## Survey of defect formation energy and density of states near the Fermi level across point defects in crystals that contain aluminium

This section reports calculated defect formation energy and density of states near the Fermi level for 12 point defects in crystals that contain aluminium. All values come from PBEsol calculations carried out in VASP.

```
crystal     crystal structure                                                      defect  defect formation energy (eV)  DOS within 0.4 eV of the Fermi level (states/eV per atom)
TaNbAl6                  Cmmm                  Al vacancy (site 1 of 3), cell of 31 atoms                         2.280                                                      0.298
AlPd                CsCl type                                Pd vacancy, cell of 31 atoms                         0.049                                                      0.325
AlMoB                    Cmcm                         Mo-on-Al antisite, cell of 30 atoms                         1.829                                                      0.368
LaAl4Co                  Pmma                 Al vacancy (next to 2 Co), cell of 23 atoms                         2.285                                                      0.397
Ti2Al12WMo             I4/mmm                         Al-on-Ti antisite, cell of 32 atoms                         3.115                                                      0.417
Al3In                  I4/mmm                  Al vacancy (site 1 of 2), cell of 35 atoms                         0.389                                                      0.443
AlCuTe2                  R-3m                         Cu-on-Al antisite, cell of 28 atoms                         0.857                                                      0.450
Ti3TaAl8                 Imm2                  Al vacancy (site 4 of 8), cell of 23 atoms                         2.374                                                      0.506
TiAl2                I4_1/amd        Al vacancy (next to 8 Al and 4 Ti), cell of 23 atoms                         1.424                                                      0.513
Ti3Al5Co4                  Pm           Al-on-Ti antisite (site 2 of 3), cell of 24 atoms                         0.682                                                      0.688
Ti2Al3Co                 Pmm2                  Al vacancy (site 2 of 6), cell of 47 atoms                         2.182                                                      0.806
La6MgAl                P4/mmm  La vacancy (next to 2 Al, 8 La and 2 Mg), cell of 31 atoms                         1.390                                                      1.308
```

At 1.308 states/eV per atom, the density of states near the Fermi level of the La vacancy in La6MgAl exceeds that of every other entry, and at 0.298 states/eV per atom, the density of states near the Fermi level of the Al vacancy in TaNbAl6 is below all the rest. The density of states near the Fermi level and the defect formation energy do not appear to be related in any consistent way here. The defects are neutral, and their energies are for atoms exchanged with the pure elements.